### A computational survey of density of states near the Fermi level and defect formation energy in point defects in crystals that contain tellurium

We report the density of states near the Fermi level and defect formation energy of 15 point defects in crystals that contain tellurium. All values were obtained from PBE+D3(BJ) calculations performed with VASP.

| crystal | crystal structure | defect | DOS within 0.4 eV of the Fermi level (states/eV per atom) | defect formation energy (eV) |
|---|---|---|---|---|
| ReMo3Te4S4 | Pm | S interstitial, cell of 25 atoms | 0.22 | 2.169 |
| ZrTe2 | CdI2 type | O interstitial, cell of 28 atoms | 0.33 | -1.992 |
| PtSnTe4 | P2/m | Sn vacancy, cell of 23 atoms | 0.44 | 1.409 |
| Pt4Te4Se3S | P3m1 | Se interstitial, cell of 37 atoms | 0.36 | 2.345 |
| WMo3Te7S | Pm | Te vacancy (site 4 of 7), cell of 47 atoms | 0.37 | 2.850 |
| Nb2TeSe3 | P3m1 | Te-on-Se antisite (site 1 of 3), +1% biaxial strain in the (0001) plane, cell of 24 atoms | 0.67 | 0.494 |
| Pt2TeS3 | P3m1 | Pt interstitial, cell of 25 atoms | 0.32 | 2.189 |
| ZnSiGe2Te2 | R3m | Te-on-Zn antisite, cell of 24 atoms | 0.23 | 1.137 |
| Sn2TeSeS2 | P3m1 | S-on-Sn antisite (next to 3 Se and 3 Te), −0.75% biaxial strain in the (0001) plane, cell of 24 atoms | 0.24 | 1.218 |
| TaMoTeS3 | P3m1 | Te-on-Mo antisite, cell of 24 atoms | 0.47 | 4.184 |
| HfTe2 | CdI2 type | Te-on-Hf antisite, cell of 27 atoms | 0.27 | 4.486 |
| Nb2TeS3 | P3m1 | Nb vacancy (6-fold site), cell of 23 atoms | 0.73 | 5.900 |
| Hf3TaTeSe7 | P3m1 | Se vacancy (site 7 of 7), cell of 35 atoms | 0.40 | 3.702 |
| ZrHf2Te3Se3 | P3m1 | Zr vacancy, cell of 35 atoms | 0.28 | 4.933 |
| Sn2TeS3 | P3m1 | S-on-Sn antisite (next to 6 S), cell of 24 atoms | 0.29 | 2.834 |

Within this table, no clear relation between the density of states near the Fermi level and the defect formation energy is apparent. The highest density of states near the Fermi level in the table, 0.73 states/eV per atom, belongs to the Nb vacancy in Nb2TeS3, and the lowest, 0.22 states/eV per atom, to the S interstitial in ReMo3Te4S4. The defects considered are neutral. Their energies are given for atoms exchanged with the pure elements.